# Calculated maximum gap near the Fermi level and substitution energy of nitrogen-doped crystals

For 13 nitrogen-doped crystals, the table gives the maximum gap near the Fermi level and substitution energy. The calculations used r2SCAN as implemented in the unnamed plane-wave code.

| crystal | crystal structure | defect | max. gap near the Fermi level (eV) | substitution energy (eV) |
|---|---|---|---|---|
| Ag2O | Pn-3m | N-doped, cell of 24 atoms | 0.2 | 3.2 |
| Cu2GeSe2S | Cmc2_1 | N-doped, cell of 36 atoms | 0.4 | 1.4 |
| AlGa7As8 | Pm | N-doped, cell of 32 atoms | 0.5 | 1.1 |
| AlIn5As2P4 | Cm | N-doped, cell of 36 atoms | 0.6 | 1.1 |
| Si3SnC4 | P3m1 | N-doped, −1.5% biaxial strain in the (0001) plane, cell of 32 atoms | 0.7 | 0.3 |
| Al4SbAs2P | P-42m | N-doped, cell of 64 atoms | 0.8 | 0.5 |
| CdGeP2 | I-42d | N-doped, cell of 32 atoms | 0.9 | 1.0 |
| TiSiC2 | Cm | N-doped, cell of 40 atoms | 1.2 | −2.4 |
| Ta2O5 | Cmmm | N-doped, cell of 28 atoms | 1.7 | 4.7 |
| ZnGa2S4 | I-4 | N-doped, cell of 35 atoms | 1.7 | 2.7 |
| SiGeO4 | C222_1 | N-doped, cell of 24 atoms | 2.6 | 5.0 |
| SiC | wurtzite | N-doped, cell of 36 atoms | 2.8 | 0.8 |
| ThO2 | fluorite | N-doped, cell of 24 atoms | 4.1 | 6.1 |

N-doped ThO2 has the largest maximum gap near the Fermi level, at 4.1 eV, and N-doped Ag2O the smallest, at 0.2 eV. Across the table, the substitution energy does not predict the maximum gap near the Fermi level in any clear way. The mean maximum gap near the Fermi level is 2.1 eV over the 4 crystals that contain oxygen and 1.1 eV over the remaining ones. We consider neutral defects only. The energies assume that atoms are exchanged with the pure elements.